Calculations with LDA in GPAW gave the elastic constant C13, band gap and density of 19 crystals of three elements. The table below shows the results. The mean atomic mass is not a calculated result. It follows from the chemical formula.

| crystal | structure | C13 (GPa) | band gap (eV) | density (g/cm³) | mean atomic mass (u) |
|---|---|---|---|---|---|
| AlBP2 | R3m | 56 | 0.316 | 2.67 | 24.93 |
| ScAlN2 | P4/mmm | 139 | 0.512 | 4.30 | 24.99 |
| YScN2 | P4/mmm | 95 | 0.000 | 5.39 | 40.47 |
| InAsO4 | I4_1/a | 126 | 1.653 | 6.65 | 42.29 |
| Al3SbP2 | P3m1 | 41 | 0.189 | 3.24 | 44.11 |
| CdZnS2 | P-4m2 | 68 | 1.360 | 4.79 | 60.48 |
| KSnP | P6_3mc | 19 | 0.824 | 3.79 | 62.93 |
| TiTaC2 | P4/mmm | 120 | 0.000 | 10.23 | 63.21 |
| RbScSe2 | R-3m | 30 | 1.125 | 4.68 | 72.09 |
| Cd2SnS3 | P-3m1 | 64 | 0.000 | 6.00 | 73.28 |
| Ba2SnS3 | P-3m1 | 45 | 1.322 | 4.75 | 81.59 |
| Sn2SeS | P4/mmm | 12 | 0.000 | 5.96 | 87.11 |
| HfSeS | P3m1 | 8 | 0.320 | 7.27 | 96.51 |
| MoTeSe | P-6m2 | 15 | 0.602 | 7.81 | 100.84 |
| CsBiS2 | R-3m | 33 | 1.165 | 5.87 | 101.50 |
| ZrHfGe2 | P4/mmm | 38 | 0.000 | 9.03 | 103.74 |
| BaAgAs | P-6m2 | 27 | 0.000 | 6.79 | 106.71 |
| BaMg2Bi2 | P-3m1 | 23 | 0.671 | 6.21 | 120.78 |
| Pb2SeS | P4/mmm | 14 | 0.000 | 8.33 | 131.36 |

The table shows a tendency. The higher the elastic constant C13, the lower the mean atomic mass, in most cases. ZrHfGe2 and KSnP are an exception. ZrHfGe2 has the higher elastic constant C13 (38 GPa against 19 GPa). Yet its mean atomic mass is higher, at 103.74 u against 62.93 u.

The elastic constant C13 of BaAgAs, 27 GPa, is higher than the 12 GPa of Sn2SeS. Even so, the mean atomic mass of BaAgAs is higher, at 106.71 u compared with 87.11 u for Sn2SeS. This is also an exception. Averaged over the 5 crystals that contain selenium, the elastic constant C13 is 16 GPa. Averaged over the others, it is 64 GPa. The volumes from LDA tend to be slightly smaller than measured ones, and the densities slightly higher.